The following table reports calculated distance to the site's neighbours and change in volume per atom for 9 point defects in crystals that contain indium, obtained with PET-OMat-S in UPET.

```json
[
  {"crystal": "Al3Ga2InN6", "crystal structure": "Cm", "defect": "Pb-doped, cell of 48 atoms", "mean distance to neighbours (Å)": 2.18, "change in volume (%)": 0.6},
  {"crystal": "ScInN2", "crystal structure": "R-3m", "defect": "Pb-doped, cell of 28 atoms", "mean distance to neighbours (Å)": 2.43, "change in volume (%)": 3.1},
  {"crystal": "Sc4InN5", "crystal structure": "R-3m", "defect": "8.33% Hf", "mean distance to neighbours (Å)": 2.24, "change in volume (%)": 0.1},
  {"crystal": "AlInSbAs", "crystal structure": "R3m", "defect": "Ga-doped, cell of 28 atoms", "mean distance to neighbours (Å)": 2.59, "change in volume (%)": -1.5},
  {"crystal": "InSb", "crystal structure": "I-4m2", "defect": "25% Pb, +1.5% biaxial strain in the (001) plane", "mean distance to neighbours (Å)": 3.02, "change in volume (%)": 3.9},
  {"crystal": "In2SbP", "crystal structure": "R-3m", "defect": "14.3% Sn", "mean distance to neighbours (Å)": 3.16, "change in volume (%)": 0.2},
  {"crystal": "Al5In2As4P3", "crystal structure": "R3m", "defect": "S-doped, cell of 42 atoms", "mean distance to neighbours (Å)": 2.57, "change in volume (%)": -0.2},
  {"crystal": "In4Sb3As", "crystal structure": "P-43m", "defect": "6.25% Sn", "mean distance to neighbours (Å)": 2.85, "change in volume (%)": 0.5},
  {"crystal": "AlGaIn3P5", "crystal structure": "Imm2", "defect": "20% Se", "mean distance to neighbours (Å)": 2.69, "change in volume (%)": 5.3}
]
```

Values of the change in volume per atom span the interval between −1.5 %, found for Ga-doped AlInSbAs, and 5.3 %, found for AlGaIn3P5 with 20% Se. The change in volume per atom does not follow the distance to the site's neighbours in any clear way across the table. The mean change in volume per atom is −0.4 % among the 3 crystals that contain arsenic and 2.2 % among the remaining ones.